## Calculated minimum optical phonon frequency, mean nearest-neighbour distance, Debye temperature and Poisson's ratio of crystals of space group Fm-3m

Using SevenNet with SevenNet-l3i5, we calculated the minimum optical phonon frequency, mean nearest-neighbour distance, Debye temperature and Poisson's ratio of 13 crystals of space group Fm-3m. The table summarizes the values.

| crystal | min. optical phonon at Γ (cm⁻¹) | mean nearest-neighbour distance (Å) | elastic Debye temperature (K) | Poisson's ratio |
|---|---|---|---|---|
| NbW3 | 138.14 | 2.79 | 280.8 | 0.3897 |
| HgGeH6 | −88.33 | 1.69 | 288.0 | 0.3318 |
| RbKCd2F6 | −83.57 | 2.43 | 295.8 | 0.3185 |
| BaSrNb2O6 | 65.89 | 2.23 | 485.4 | 0.3086 |
| Sc6In2O | 57.83 | 2.44 | 326.7 | 0.2996 |
| Ba2VInO6 | 100.39 | 2.15 | 453.0 | 0.2848 |
| Ba2TiNbO6 | 108.99 | 2.21 | 500.3 | 0.2762 |
| Ba2TaGaO6 | 121.78 | 2.20 | 449.9 | 0.2722 |
| LaScAl2O6 | −298.74 | 2.02 | 701.7 | 0.2656 |
| SrTi2PbO6 | −158.37 | 2.14 | 540.5 | 0.2650 |
| KLaTi2O6 | −152.13 | 2.13 | 629.6 | 0.2628 |
| Ba2HfTiO6 | 114.33 | 2.20 | 502.8 | 0.2511 |
| Ba2MgTeO6 | 116.96 | 2.17 | 465.1 | 0.2235 |

The highest Debye temperature in the table belongs to LaScAl2O6 (701.7 K), and the lowest belongs to NbW3 (280.8 K). The Debye temperature and the Poisson's ratio mostly move in opposite directions. A crystal with a higher Debye temperature usually has a lower Poisson's ratio.

Compare LaScAl2O6 and Ba2MgTeO6: the Debye temperature is higher for LaScAl2O6 (701.7 K as opposed to 465.1 K), yet the Poisson's ratio of LaScAl2O6 is higher, at 0.2656 against 0.2235. Another exception is BaSrNb2O6 compared with Ba2TaGaO6. The Debye temperature of BaSrNb2O6 is higher, at 485.4 K versus 449.9 K, but its Poisson's ratio (0.3086) is higher than that of Ba2TaGaO6 (0.2722). The 10 crystals that contain oxygen have a mean Debye temperature of 505.5 K. For the others, the mean is 288.2 K.

Negative values in the phonon frequency table are the usual way of listing imaginary frequencies. Any such entry means the structure, as given, is not stable.